Each row of the table is one of 18 films with (11-20) faces that contain oxygen, and the columns give the ionisation energy, surface energy, minimum direct gap and electron affinity. These numbers were not measured but calculated, with PBEsol in GPAW.

```
crystal           crystal structure    film  ionisation energy (eV)  surface energy (J/m²)  minimum direct gap (eV)  electron affinity (eV)
Al2O3(11-20)                    R3m   4.5 Å                   6.438                   1.62                    3.103                    3.54
HfZnO3(11-20)                   R3c  10.6 Å                   6.771                   1.48                    2.943                    3.87
MgO(11-20)                 wurtzite   8.3 Å                   5.665                   1.45                    3.095                    2.57
AlBiO3(11-20)                   R3c  10.7 Å                   5.953                   1.34                    2.248                    3.81
YAlO3(11-20)                   R-3c   5.3 Å                   6.389                   1.34                    4.070                    2.33
LaYO3(11-20)                   P3m1   5.7 Å                   3.892                   1.27                    2.835                    1.33
MgTiO3(11-20)                   R-3   5.1 Å                   6.845                   1.26                    3.254                    3.61
La2LuYO6(11-20)                P3m1   5.6 Å                   3.853                   1.26                    2.622                    1.39
CdSnO3(11-20)                   R-3   8.2 Å                   6.895                   1.16                    1.239                    5.66
TiZnO3(11-20)                   R-3   7.6 Å                   6.976                   1.10                    3.004                    3.99
Y2ScAlO6(11-20)               P-6m2   3.5 Å                   5.925                   1.06                    3.657                    2.31
YCuO2(11-20)                   R-3m   7.0 Å                   3.989                   1.02                    2.335                    1.87
LaLuO3(11-20)                  P3m1   3.7 Å                   4.542                   1.01                    3.030                    1.62
NaLaO2(11-20)                  R-3m   7.3 Å                   3.732                   1.01                    2.568                    1.25
TaNbAg2O6(11-20)                R-3   8.2 Å                   6.013                   1.00                    1.663                    4.35
MgTiBi2O6(11-20)                R-3   5.6 Å                   5.251                   0.70                    3.283                    2.19
ZrCu2WO6(11-20)                 R-3   5.2 Å                   5.643                   0.59                    1.681                    3.98
HfTeO(11-20)                   P3m1   3.5 Å                   5.952                   0.41                    2.089                    3.86
```

- In this table, a higher ionisation energy mostly comes with a larger electron affinity. We should read this as a tendency, since not every pair of crystals follows it.
- One exception is given by YAlO3(11-20) and ZrCu2WO6(11-20), with values of ionisation energy of 6.389 eV and 5.643 eV and values of electron affinity of 2.33 eV and 3.98 eV. Here the crystal with the higher ionisation energy, YAlO3(11-20), has the smaller electron affinity.
- For HfZnO3(11-20) the ionisation energy is 6.771 eV, and for CdSnO3(11-20) it is 6.895 eV, which is very close. The electron affinity of the two is not close at all: 3.87 eV compared with 5.66 eV.
- On average, the electron affinity is 1.40 eV for the 4 crystals that contain lanthanum and 3.42 eV for all the others.